Below, 10 point defects in crystals that contain gallium are listed together with their outward shift of the neighbours, maximum shift of a host atom and defect formation energy, which were obtained from LDA calculations in CP2K 2026.2.

| crystal | crystal structure | defect | mean outward shift of neighbours (Å) | max. shift of a host atom (Å) | defect formation energy (eV) |
|---|---|---|---|---|---|
| Al2Ga3Sb4As | Imm2 | Ga-on-Al antisite (next to 2 As and 2 Sb), cell of 50 atoms | 0.0 | 0.009 | 0.22 |
| Ga2SbAs | P-4m2 | Sb-on-As antisite, cell of 32 atoms | 0.1 | 0.131 | 0.35 |
| GaGe2SbTe5 | P3m1 | Te-on-Ga antisite, cell of 36 atoms | 0.1 | 0.195 | 0.68 |
| GaIn2Sb3 | P3m1 | Sb vacancy (next to 4 In), cell of 23 atoms | -0.3 | 0.931 | 2.21 |
| AlGa2SbAs2 | Imm2 | Al vacancy, cell of 29 atoms | -0.3 | 0.506 | 2.47 |
| Ga2SeS | P6_3mc | Se vacancy, −1.5% biaxial strain in the (0001) plane, cell of 31 atoms | -0.2 | 0.208 | 2.60 |
| Ga5InAs4P2 | Pm | As vacancy (site 1 of 4), cell of 23 atoms | -0.2 | 0.742 | 2.64 |
| GaAs | zinc blende | As-on-Ga antisite, cell of 32 atoms | 0.1 | 0.132 | 2.83 |
| Ga2InAsP2 | Cm | As vacancy, cell of 35 atoms | -0.2 | 0.686 | 3.21 |
| Al2Ga5As6P | R3m | As vacancy (site 1 of 6), cell of 41 atoms | -0.2 | 0.789 | 3.28 |

The maximum shift of a host atom ranges from 0.009 Å for the Ga-on-Al antisite in Al2Ga3Sb4As to 0.931 Å for the Sb vacancy in GaIn2Sb3. A tendency is seen for the outward shift of the neighbours to fall as the maximum shift of a host atom rises: a larger maximum shift of a host atom mostly goes with a smaller outward shift of the neighbours.

One exception is given by the As vacancy in Al2Ga5As6P, whose maximum shift of a host atom (0.789 Å) is larger than that of the Al vacancy in AlGa2SbAs2 (0.506 Å) while its outward shift of the neighbours (-0.2 Å) is larger than that of the Al vacancy in AlGa2SbAs2 (-0.3 Å). Averaged over the 3 crystals that contain indium, the maximum shift of a host atom is 0.786 Å, while the remaining crystals average 0.281 Å.